Results on lattice parameter a, density and formation energy for crystals of space group F-43m that contain sulfur

Calculations with SevenNet-0 in SevenNet have now been completed for 12 crystals of space group F-43m that contain sulfur, and the table presents the resulting lattice parameter a, density and formation energy. The mean atomic mass listed in the table is not a result of the calculations but follows directly from the chemical formula.

<table>
<tr><th>crystal</th><th>a (Å)</th><th>density (g/cm³)</th><th>mean atomic mass (u)</th><th>formation energy (eV/atom)</th></tr>
<tr><td>GaMo4S8</td><td>9.825</td><td>4.973</td><td>54.62</td><td>-0.817</td></tr>
<tr><td>Cd2SeS</td><td>12.159</td><td>4.963</td><td>83.96</td><td>-0.630</td></tr>
<tr><td>MgZnIn4S8</td><td>10.815</td><td>4.230</td><td>57.53</td><td>-0.700</td></tr>
<tr><td>V4FeS8</td><td>9.598</td><td>3.876</td><td>39.70</td><td>-0.846</td></tr>
<tr><td>MnCr4FeS8</td><td>10.008</td><td>3.812</td><td>41.09</td><td>-0.654</td></tr>
<tr><td>V4GaS8</td><td>9.739</td><td>3.811</td><td>40.77</td><td>-0.916</td></tr>
<tr><td>V4AlS8</td><td>9.715</td><td>3.530</td><td>37.48</td><td>-0.984</td></tr>
<tr><td>HgSO4</td><td>8.641</td><td>3.054</td><td>49.44</td><td>-0.908</td></tr>
<tr><td>ZnSO4</td><td>7.849</td><td>2.218</td><td>26.91</td><td>-1.398</td></tr>
<tr><td>CuSO4</td><td>7.824</td><td>2.213</td><td>26.60</td><td>-0.969</td></tr>
<tr><td>K2ZrZnS4</td><td>10.723</td><td>1.956</td><td>45.38</td><td>-0.928</td></tr>
<tr><td>CaSO4</td><td>8.522</td><td>1.461</td><td>22.69</td><td>-2.135</td></tr>
</table>

At the upper end of the range, Cd2SeS reaches a lattice parameter a of 12.159 Å. At the lower end stands CuSO4, with 7.824 Å. Where the mean atomic mass is higher, the lattice parameter a is usually larger too. One departure from the trend concerns HgSO4 and V4GaS8. With a mean atomic mass of 49.44 u, HgSO4 lies above V4GaS8 at 40.77 u, but its lattice parameter a, 8.641 Å, is smaller than that of V4GaS8, 9.739 Å. Averaged over the 4 crystals that contain oxygen, the lattice parameter a is 8.209 Å. For the remaining crystals the mean is 10.323 Å.